With Quantum ESPRESSO, the density of states near the Fermi level, maximum shift of a host atom and defect formation energy were computed at the PBEsol level for 6 point defects in crystals that contain nitrogen, which are collected in the following table.

| crystal | crystal structure | defect | DOS within 0.4 eV of the Fermi level (states/eV per atom) | max. shift of a host atom (Å) | defect formation energy (eV) |
|---|---|---|---|---|---|
| Hf4CN2 | Cmme | Hf vacancy (next to 4 N), cell of 27 atoms | 0.39 | 0.09 | 2.85 |
| HfTiN2 | P4/mmm | Hf-on-Ti antisite, +2% biaxial strain in the (001) plane, cell of 32 atoms | 0.38 | 0.07 | −0.28 |
| Hf8N5 | P-4m2 | Hf vacancy (site 2 of 4), cell of 25 atoms | 0.44 | 0.12 | 3.08 |
| ZrHf3N4 | Pm-3m | N vacancy (next to 6 Hf), cell of 31 atoms | 0.33 | 0.02 | 3.59 |
| Zr2Hf3N5 | Immm | N vacancy (site 2 of 3), cell of 29 atoms | 0.31 | 0.05 | 3.51 |
| Hf2CN | R-3m | N vacancy, cell of 27 atoms | 0.22 | 0.06 | 3.40 |

Among the listed crystals, the defect formation energy of the N vacancy in ZrHf3N4 is highest and that of the Hf-on-Ti antisite in HfTiN2 is lowest, with 3.59 eV and −0.28 eV respectively. For most crystals in the table, a higher defect formation energy is accompanied by a smaller maximum shift of a host atom. An exception to this tendency is the Hf vacancy in Hf8N5: its defect formation energy is higher than that of the Hf-on-Ti antisite in HfTiN2 (3.08 eV against −0.28 eV), yet its maximum shift of a host atom is larger (0.12 Å against 0.07 Å). All defects are treated as neutral. Their energies refer to atoms exchanged with the pure elements.